### Maximum gap near the Fermi level, outward shift of the neighbours and maximum shift of a host atom of point defects in crystals that contain zinc

The table gives calculated maximum gap near the Fermi level, outward shift of the neighbours and maximum shift of a host atom for 8 point defects in crystals that contain zinc. The calculations were done in the unnamed code at the r2SCAN+D3(BJ) level.

```
crystal,crystal structure,defect,max. gap near the Fermi level (eV),mean outward shift of neighbours (Å),max. shift of a host atom (Å)
Zn3CdO4,P3m1,"Zn-on-Cd antisite (site 2 of 2), cell of 48 atoms",0.582,-0.2,0.244
Zn2Cd2SeS3,R3m,"S-on-Se antisite, cell of 32 atoms",1.704,-0.1,0.079
ZnCdC2O6,R-3,"C vacancy, cell of 39 atoms",1.853,0.0,0.150
ScZnInO4,R3m,"In-on-Zn antisite, cell of 49 atoms",2.310,0.1,0.142
ZnHg2Te3,C2,"Hg-on-Zn antisite, −2% biaxial strain in the (100) plane, cell of 24 atoms",0.592,0.1,0.195
Mg2Zn3TeSe4,R3m,"Te-on-Se antisite (site 4 of 4), cell of 40 atoms",1.240,0.1,0.151
Zn3CdHg3Te7,R3m,"Hg-on-Zn antisite (site 3 of 3), cell of 42 atoms",0.351,0.2,0.152
MgZnO2,P3m1,"Mg vacancy, +2% biaxial strain in the (0001) plane, cell of 35 atoms",2.361,0.3,0.462
```

We looked for a link between the maximum gap near the Fermi level and the outward shift of the neighbours, but in this table there is no clear one.